**Defect formation energy and maximum shift of a host atom across point defects in crystals that contain lead**

Below are 17 point defects in crystals that contain lead with their defect formation energy and maximum shift of a host atom, calculated with MACE-MPA-0 using MACE.

\begin{tabular}{lrrrr}
\hline
crystal & crystal structure & defect & defect formation energy (eV) & max. shift of a host atom (Å) \\
\hline
TiNbPb2O6 & P4/mmm & Ti-on-Pb antisite, cell of 30 atoms & -1.598 & 0.62 \\
Ge4PbO9 & C2 & H interstitial, cell of 29 atoms & -0.542 & 0.35 \\
SnPbTe2 & C2/m & Sn-on-Pb antisite, cell of 32 atoms & 0.252 & 0.05 \\
GePb & zinc blende & H interstitial, cell of 33 atoms & 0.494 & 0.61 \\
Ba5Al5Pb & P-6m2 & Pb interstitial, cell of 34 atoms & 0.573 & 3.73 \\
Sn4Pb2Se3S3 & Pm & Sn vacancy (site 1 of 4), cell of 23 atoms & 0.674 & 0.20 \\
CdPbAs2 & I-42d & As-on-Cd antisite, cell of 32 atoms & 0.674 & 0.17 \\
Au4PbBi & F-43m & Pb vacancy, cell of 23 atoms & 0.712 & 0.18 \\
MgPb3S4 & R-3m & Pb vacancy (site 1 of 2), cell of 31 atoms & 1.500 & 0.12 \\
SnPbSeS & R3m & Sn-on-Se antisite, cell of 28 atoms & 1.901 & 0.11 \\
SnPb2TeS2 & P3m1 & S-on-Sn antisite, cell of 24 atoms & 1.902 & 0.21 \\
SnPb3Se4 & Pmn2\_1 & Sn-on-Se antisite (site 2 of 3), cell of 32 atoms & 1.979 & 0.30 \\
CdPb5TeS5 & Cm & Pb vacancy (site 3 of 5), cell of 23 atoms & 2.004 & 0.19 \\
Pb2SeS & Pmmm & Se vacancy, +0.75\% biaxial strain in the (100) plane, cell of 31 atoms & 2.170 & 0.09 \\
SnPbO3 & R3c & Pb-on-Sn antisite, cell of 30 atoms & 2.457 & 0.12 \\
Ba3HfPb2O9 & P4/mmm & Hf-on-Ba antisite (site 2 of 2), cell of 30 atoms & 2.898 & 0.57 \\
BaNb2PbO6 & P4/mmm & O vacancy (2-fold site), cell of 39 atoms & 3.872 & 0.34 \\
\hline
\end{tabular}

Sorting by defect formation energy leaves the maximum shift of a host atom scattered without a visible pattern. Crystals that contain barium (3 of them) average 1.55 Å in maximum shift of a host atom, against 0.24 Å for the remainder. All defects here are neutral, and their energies assume atoms are exchanged with the pure elements.